# Calculated values: lattice parameter a, shear modulus, density and transverse speed of sound of crystals of the CsCl type that contain palladium

For 6 crystals of the CsCl type that contain palladium, the lattice parameter a, shear modulus, density and transverse speed of sound were computed with MACE-MPA-0 using MACE 0.3.16, and the results are given in the table.

| crystal | a (Å) | shear modulus (GPa) | density (g/cm³) | transverse speed of sound (km/s) |
|---|---|---|---|---|
| LiPd | 2.9976 | 31.1 | 6.99 | 2.11 |
| AlPd | 3.0619 | 41.1 | 7.72 | 2.31 |
| MgPd | 3.1793 | 33.9 | 6.75 | 2.24 |
| InPd | 3.2918 | 23.7 | 10.30 | 1.52 |
| ScPd | 3.3141 | 33.3 | 6.91 | 2.20 |
| HfPd | 3.3270 | 33.2 | 12.85 | 1.61 |

There is a general tendency for the transverse speed of sound to be higher when the shear modulus is higher. Against this tendency, the transverse speed of sound of HfPd is lower than that of LiPd, 1.61 km/s as opposed to 2.11 km/s, even though HfPd has the higher shear modulus of the two (33.2 GPa as opposed to 31.1 GPa).